Listed below are 17 films that contain magnesium. For each, the surface energy, ionisation energy, electron affinity and minimum direct gap were obtained by calculation with HSE06 in VASP.

| crystal | crystal structure | film | surface energy (J/m²) | ionisation energy (eV) | electron affinity (eV) | minimum direct gap (eV) |
|---|---|---|---|---|---|---|
| Mg2ZnCdO4(11-20) | P3m1 | 8.3 Å | 1.027 | 6.34 | 3.448 | 2.89 |
| MgZn3Cd2S6(10-10) | P31m | 5.9 Å | 0.397 | 6.83 | 3.282 | 3.59 |
| Sr2MgSb2(100) | Cmc2_1 | 7.1 Å | 0.790 | 4.01 | 3.263 | 0.74 |
| Mg2CdHgTe4(11-20) | P3m1 | 6.9 Å | 0.249 | 5.93 | 3.380 | 2.55 |
| Mg6Se5S(010) | C2/m | 11.5 Å | 0.722 | 5.59 | 3.450 | 2.14 |
| Mg2CdSe3(010) | Cc | 19.0 Å | 0.408 | 6.75 | 3.734 | 3.01 |
| Mg2C(111) | antifluorite | 15.7 Å | 0.962 | 3.26 | 1.799 | 1.46 |
| Mg2SbN3(100) | Cmc2_1 | 10.3 Å | 1.349 | 5.61 | 2.858 | 2.75 |
| MgNiO3(0001) | R-3 | 13.5 Å | 0.894 | 8.13 | 5.422 | 2.71 |
| MgZnSe2(110) | I-42d | 8.2 Å | 0.414 | 6.65 | 3.295 | 3.36 |
| MgHgS2(010) | Cm | 10.3 Å | 0.399 | 6.62 | 3.955 | 2.67 |
| MgAg2GeTe4(100) | I-42m | 15.8 Å | 0.416 | 6.05 | 5.255 | 0.79 |
| Ba2MgAs2(100) | Cmc2_1 | 9.1 Å | 0.769 | 3.52 | 2.475 | 1.04 |
| Mg3BN3(110) | P4/mmm | 10.9 Å | 0.757 | 4.26 | 2.759 | 1.87 |
| BaMg2As2(11-20) | P-3m1 | 13.4 Å | 0.709 | 4.41 | 2.471 | 1.94 |
| MgZn2P2(11-20) | P-3m1 | 9.8 Å | 0.834 | 4.96 | 3.678 | 1.40 |
| MgTiO3(11-20) | R3c | 10.1 Å | 1.420 | 8.05 | 3.505 | 4.57 |

Crystals with a larger minimum direct gap tend to have a higher ionisation energy as well. An exception is BaMg2As2(11-20) compared with MgAg2GeTe4(100). Although BaMg2As2(11-20) has the larger minimum direct gap, 1.94 eV against 0.79 eV, its ionisation energy of 4.41 eV is lower than the 6.05 eV of MgAg2GeTe4(100). The 3 crystals that contain oxygen have a mean ionisation energy of 7.51 eV. For the remaining crystals the mean is 5.32 eV.